Films that contain manganese: surface energy and mean nearest-neighbour distance

Here we look at 10 films that contain manganese. Their surface energy and mean nearest-neighbour distance were calculated with PET-OMat-S in UPET 0.3.1 and are given in the table.

```
crystal         crystal structure    film  surface energy (J/m²)  mean nearest-neighbour distance (Å)
Mn2Fe2Co(100)                C2/m  17.2 Å                    2.7                                 2.42
MnCoSi(010)                  Pnma   5.4 Å                    2.4                                 2.32
MnFeP2(010)                Pmn2_1  10.4 Å                    2.3                                 2.27
ZrMn2(10-10)             P6_3/mmc   8.4 Å                    2.1                                 2.56
MnAl2Si(10-10)           P6_3/mmc   6.9 Å                    2.0                                 2.46
NbMn(10-10)                  R-3m   4.3 Å                    1.8                                 2.41
TiMnSi2(100)               Pmn2_1   5.6 Å                    1.7                                 2.41
Mn2Al5(100)                P4/mbm   4.4 Å                    1.6                                 2.52
MnGa(110)                  P4/mmm  11.3 Å                    1.3                                 2.62
MnAu4(110)                   I4/m  13.6 Å                    1.0                                 2.81
```

Of the crystals in the table, Mn2Fe2Co(100) has the highest surface energy, at 2.7 J/m², and MnAu4(110) has the lowest surface energy, at 1.0 J/m². On the whole, the surface energy goes down as the mean nearest-neighbour distance goes up: where the mean nearest-neighbour distance is larger, the surface energy tends to be lower. ZrMn2(10-10) and TiMnSi2(100) go against this. Although ZrMn2(10-10) has the larger mean nearest-neighbour distance of the two, 2.56 Å against 2.41 Å, its surface energy is higher, 2.1 J/m² against 1.7 J/m². With mean nearest-neighbour distances of 2.42 Å and 2.41 Å, Mn2Fe2Co(100) and NbMn(10-10) are nearly alike in this respect, yet the surface energy of Mn2Fe2Co(100) is 2.7 J/m² and that of NbMn(10-10) is 1.8 J/m².